**Crystals that contain tantalum compared by minimum optical phonon frequency, density and maximum zone-centre phonon frequency without LO shift**

For 10 crystals that contain tantalum, the minimum optical phonon frequency, density and maximum zone-centre phonon frequency without LO shift listed here come from calculations with PBEsol, carried out in VASP. Unlike the other columns, the mean atomic mass needs no calculation of this kind, since it comes straight from the formula.

```
crystal,structure,min. optical phonon at Γ (cm⁻¹),density (g/cm³),mean atomic mass (u),"max. phonon at Γ, no LO shift (cm⁻¹)"
TaRuP,half-Heusler,221.7,10.7,104.33,289.03
TaAlPt,half-Heusler,182.9,12.3,134.34,291.23
TaMo2,I4/mmm,168.0,12.9,124.28,275.94
Li5TaO5,C2/m,114.2,4.6,26.88,740.84
TaMo2C2N,P-3m1,92.9,10.9,68.48,693.44
TiTa2N3,I4/mmm,90.1,12.3,75.30,647.34
BaSrTa2O6,Fm-3m,86.1,8.5,68.28,766.44
Sr2LaTaO6,R-3,76.5,6.5,59.11,767.00
SrLi2Ta2O7,I4/mmm,71.9,6.8,47.95,776.39
Ta3Cu2,P-3m1,67.0,13.7,133.99,218.93
```

The highest density in the table belongs to Ta3Cu2, at 13.7 g/cm³, while Li5TaO5 sits at the other end with 4.6 g/cm³. In most cases, the crystals with the higher density are also the ones with the higher mean atomic mass.

TaMo2 and TaAlPt go against the tendency: TaMo2 has the higher density of the two (12.9 g/cm³ against 12.3 g/cm³), while its mean atomic mass is lower (124.28 u against 134.34 u). Why is TaAlPt less dense than TaMo2 when its atoms are heavier? Because they are packed less tightly, at 18.094 Å³ per atom against 16.028 Å³, and the extra space outweighs the extra mass. The 4 crystals in the table that contain oxygen have a mean density of 6.6 g/cm³, compared with 12.1 g/cm³ for the rest.